The table lists the bulk modulus, shear modulus and formation energy of 12 crystals that contain oxygen, calculated with MACE-MPA-0+D3(BJ) in MACE.

| crystal | structure | bulk modulus (GPa) | shear modulus (GPa) | formation energy (eV/atom) |
|---|---|---|---|---|
| K4IrO4 | I4/m | 36.98 | 14 | -1.415 |
| GaBi3O6 | R3 | 91.05 | 17 | -1.533 |
| MgSn3O4 | Amm2 | 42.87 | 18 | -1.711 |
| Sc2CdSnO6 | P-3m1 | 91.48 | 22 | -2.480 |
| SrCaO4 | C2/m | 90.87 | 31 | -2.186 |
| AlHO2 | Pmmn | 75.10 | 34 | -2.477 |
| NaLaAu4O8 | I-4 | 82.12 | 35 | -1.123 |
| HfGeO4 | P2_1/m | 90.97 | 42 | -2.735 |
| LaMg2TaO6 | C2/m | 127.23 | 46 | -3.059 |
| BaCaTi2O6 | P4mm | 125.79 | 53 | -3.311 |
| TiO2 | I4_1/amd | 181.11 | 55 | -3.219 |
| Al4GeO8 | C2/m | 171.96 | 97 | -2.923 |

Among the entries, the highest bulk modulus belongs to TiO2, at 181.11 GPa, and the lowest to K4IrO4, at 36.98 GPa. A higher formation energy generally goes with a lower bulk modulus in this set. Comparing GaBi3O6 with AlHO2 gives a counterexample. The formation energy of GaBi3O6 (-1.533 eV/atom) exceeds that of AlHO2 (-2.477 eV/atom), while the bulk modulus of GaBi3O6 (91.05 GPa) is higher than that of AlHO2 (75.10 GPa). Likewise, NaLaAu4O8 has a higher formation energy than MgSn3O4 (-1.123 eV/atom and -1.711 eV/atom, respectively), while the bulk modulus of NaLaAu4O8 (82.12 GPa) is higher than that of MgSn3O4 (42.87 GPa).